# Calculated minimum optical phonon frequency, Debye temperature and longitudinal speed of sound for crystals that contain silicon

The table below lists 20 crystals that contain silicon with their minimum optical phonon frequency, Debye temperature and longitudinal speed of sound, all calculated with PET-MAD-S 1.6 in UPET.

```
crystal,min. optical phonon at Γ (cm⁻¹),elastic Debye temperature (K),longitudinal speed of sound (km/s)
CdAg2SiSe4 (I-4),19,171.2,3.5
K2ZnSiSe4 (I-4),47,198.0,3.5
CdAg2SiS4 (I-42m),35,230.2,4.3
SiSn (P-3m1),56,264.9,4.4
Si5Sn7 (Pm),39,269.0,4.4
SiGeSeS3 (P1),82,269.7,4.0
Si4GeSn3 (P2),60,316.2,5.0
Hf3Si3N8 (Pm),60,318.7,5.7
Si3GeSn2 (Imm2),65,326.7,5.1
BaSrSi4 (P2/m),85,331.7,5.0
Hf2Si3C5 (R3m),43,480.9,6.4
NbMoSiC (R3m),184,488.7,6.9
GaSi11 (Cm),58,493.6,6.7
CoSi2 (fluorite),302,502.4,7.0
Zr3Nb5Si8 (Pm),118,536.5,7.0
TiSi2Ge3N8 (Pm),115,609.6,8.2
NbWSi4 (C2/m),180,616.4,7.1
Mo2Si3Ge (P4mm),166,672.5,7.6
MoSi3C4 (P3m1),119,801.0,9.3
Ti2Si3C5 (R3m),103,813.4,9.7
```

Crystals with a higher longitudinal speed of sound mostly have a higher Debye temperature as well, although this is a tendency rather than a strict rule. An exception appears with SiSn and SiGeSeS3. The Debye temperature of SiSn is lower (264.9 K, against 269.7 K for SiGeSeS3), even though SiSn has the higher longitudinal speed of sound (4.4 km/s, against 4.0 km/s). The 4 crystals that contain carbon have a mean Debye temperature of 646.0 K, while the others have a mean of 383.0 K. The Debye temperature ranges from 171.2 K for CdAg2SiSe4 up to 813.4 K for Ti2Si3C5.